The following values of minimum direct gaps were calculated for 10 crystals that contain lithium with LDA, using VASP. The calculations used structures previously relaxed with r2SCAN. Unlike the other columns, the mean atomic mass follows directly from the formula.

| crystal | mean atomic mass (u) | minimum direct gap (eV) |
|---|---|---|
| LiNbO3 (R-3) | 29.6 | 3.9 |
| Li2PbF6 (P321) | 37.2 | 3.4 |
| NaLiY2S4 (Cm) | 42.0 | 1.7 |
| Li2S (P6_3/mmc) | 15.3 | 3.5 |
| NaLiY2Se4 (Cm) | 65.5 | 1.4 |
| Li2GaInO4 (C2/m) | 32.8 | 3.1 |
| KLiSn4Br10 (I422) | 82.5 | 2.3 |
| NaLiY2Te4 (Cm) | 89.8 | 1.0 |
| LiYS2 (I-42d) | 40.0 | 3.0 |
| LiGaSeS (I2_12_12_1) | 46.9 | 2.4 |

Of the crystals listed, LiNbO3 has the largest minimum direct gap (3.9 eV) and NaLiY2Te4 the smallest minimum direct gap (1.0 eV). Crystals with a larger minimum direct gap tend to have a lower mean atomic mass. The tendency does not hold for LiNbO3 and Li2S. The minimum direct gap of LiNbO3 is larger, 3.9 eV against 3.5 eV, but its mean atomic mass, 29.6 u, is higher than that of Li2S, 15.3 u. In the series NaLiY2S4 1.7 eV, NaLiY2Se4 1.4 eV, NaLiY2Te4 1.0 eV, one element is replaced by the next one down its group, and the minimum direct gap falls at each step.